In the table, 16 crystals that contain nitrogen are given with their minimum direct gaps, which were obtained from PBEsol0 calculations in VASP 6.6.1. The calculations were done on structures that had previously been relaxed with PBEsol. The mean atomic mass is derived from the formula of each crystal rather than calculated.

| crystal | structure | mean atomic mass (u) | minimum direct gap (eV) |
|---|---|---|---|
| GaIn2N3 | I4/mmm | 57 | 2.671 |
| ScGaInN3 | P3m1 | 45 | 3.685 |
| YScAlN3 | Imm2 | 34 | 2.920 |
| YAl2N3 | P3m1 | 31 | 4.504 |
| La3Ti2N3O4 | I-4m2 | 52 | 2.924 |
| YGa4InN6 | P3m1 | 47 | 2.534 |
| Sc2AlInN4 | P4/mmm | 36 | 2.623 |
| YAl2InN4 | Pmm2 | 39 | 3.132 |
| Ge3N4 | P31c | 39 | 4.537 |
| Y2ScGaN4 | P-42m | 44 | 2.350 |
| YScInN3 | Imm2 | 48 | 3.365 |
| ScAlInN3 | P3m1 | 38 | 4.255 |
| YScGaN3 | P3m1 | 41 | 3.627 |
| Si3GeSeN4O | P1 | 31 | 5.639 |
| YSc2AlN4 | P4/mmm | 33 | 1.776 |
| ZnSiN2 | R3m | 30 | 2.676 |

The minimum direct gap of Si3GeSeN4O, 5.639 eV, is the largest value in the table. At the other end, 1.776 eV is obtained for YSc2AlN4. Between mean atomic mass and minimum direct gap, no clear connection can be made out for these crystals.

These results do not indicate which of the crystals can be made. Some of them have so far existed only on paper.